**Results for crystals of space group Pmmm: density and mean nearest-neighbour distance**

This table collects calculated values of density and mean nearest-neighbour distance for 10 crystals of space group Pmmm. The calculations used AM05 as implemented in VASP 6.6.1. Unlike the other columns, the mean atomic mass requires no calculation beyond the formula.

\begin{tabular}{lrrr}
\hline
crystal & density (g/cm³) & mean nearest-neighbour distance (Å) & mean atomic mass (u) \\
\hline
Ta3W5 & 18.706 & 2.7477 & 182.8 \\
Ta3Mo5 & 13.238 & 2.7308 & 127.8 \\
Ti2TaNbRu4 & 10.914 & 2.6494 & 96.7 \\
Hf2Pb2N3F3 & 10.000 & 2.2365 & 87.0 \\
InNiCuAg & 9.884 & 2.6576 & 86.2 \\
Ni3Cu & 9.423 & 2.4386 & 59.9 \\
Hf4SiGeSn2O16 & 7.931 & 1.9446 & 54.5 \\
Hf4TiSiGeSnO16 & 7.648 & 1.9305 & 51.6 \\
Hf4Ti2SiGeO16 & 7.368 & 1.9170 & 48.6 \\
Si3SnO8 & 5.087 & 1.8052 & 27.6 \\
\hline
\end{tabular}

- The mean nearest-neighbour distance is largest for Ta3W5 (2.7477 Å). It is smallest for Si3SnO8 (1.8052 Å).
- The mean nearest-neighbour distance broadly follows the density.
- The tendency does not hold for Ti2TaNbRu4 and InNiCuAg. Although the density is higher for Ti2TaNbRu4, at 10.914 g/cm³ compared with 9.884 g/cm³, its mean nearest-neighbour distance of 2.6494 Å is smaller than the 2.6576 Å of InNiCuAg.